Results for crystals of two elements: calculated volume per atom and maximum zone-centre phonon frequency without LO shift

For each of 11 crystals of two elements, the volume per atom and maximum zone-centre phonon frequency without LO shift given in the table were obtained from PBEsol calculations carried out with VASP.

```
crystal              volume per atom (Å³)  max. phonon at Γ, no LO shift (cm⁻¹)
Hg2Pb (P6/mmm)                       25.3                                    96
CuHg3 (Cu3Au type)                   19.2                                   114
ZrRh (CsCl type)                     17.2                                   164
SrCl2 (fluorite)                     27.6                                   180
LaS (rock salt)                      24.4                                   268
Mg2Ge (P-62m)                        19.8                                   306
NbRu2 (cubic Laves)                  15.1                                   311
Li3Au (Fm-3m)                        15.0                                   378
SiS2 (rutile)                        17.2                                   520
Si3C (Fmm2)                          15.3                                   711
LiO (P-62m)                           8.1                                   899
```

- The highest maximum zone-centre phonon frequency without LO shift in the table belongs to LiO, with 899 cm⁻¹. At the other end of the range lies Hg2Pb, with 96 cm⁻¹.
- Crystals with a higher maximum zone-centre phonon frequency without LO shift tend to have a smaller volume per atom, although the trend is not without exceptions.
- An exception is Mg2Ge. Its maximum zone-centre phonon frequency without LO shift (306 cm⁻¹) is higher than that of ZrRh (164 cm⁻¹), yet its volume per atom, 19.8 Å³, is larger than the 17.2 Å³ of ZrRh.